### Calculated volume per atom and minimum optical phonon frequency of crystals of three elements

The following table contains the volume per atom and minimum optical phonon frequency of 10 crystals of three elements. None of the values are measured. They were obtained from calculations with r2SCAN+D3(BJ)-ATM in the unnamed code.

```
crystal,structure,volume per atom (Å³),min. optical phonon at Γ (cm⁻¹)
TaBiBr8,P2/m,32.5,-25.36
Zn2CdTe3,I-4m2,30.3,40.41
In2SbP,P-4m2,29.9,49.30
Ca4Bi2O,I4/mmm,26.0,62.73
Si3SnO8,Immm,8.8,64.73
Li3LaBi2,P-3m1,24.1,64.82
ZnGa2O4,spinel,10.3,133.88
MoTeSe,R3m,23.1,139.94
ZnCO3,R-3c,9.3,154.89
CdH2O2,P-3m1,9.8,244.97
```

In this set, CdH2O2 stands at the top in minimum optical phonon frequency, with 244.97 cm⁻¹, and TaBiBr8 at the bottom, with -25.36 cm⁻¹. The minimum optical phonon frequency and the volume per atom tend to move in opposite directions: most crystals with a higher minimum optical phonon frequency have a smaller volume per atom. The comparison of MoTeSe with Si3SnO8 runs against this pattern. Although MoTeSe has a higher minimum optical phonon frequency (139.94 cm⁻¹ versus 64.73 cm⁻¹), its volume per atom of 23.1 Å³ is larger than that of Si3SnO8 (8.8 Å³). The 3 crystals that contain bismuth have a mean minimum optical phonon frequency of 34.06 cm⁻¹, compared with 118.30 cm⁻¹ for the others. In the table of phonon frequencies, a negative value stands for an imaginary frequency. An imaginary frequency means that the structure is not stable in this form.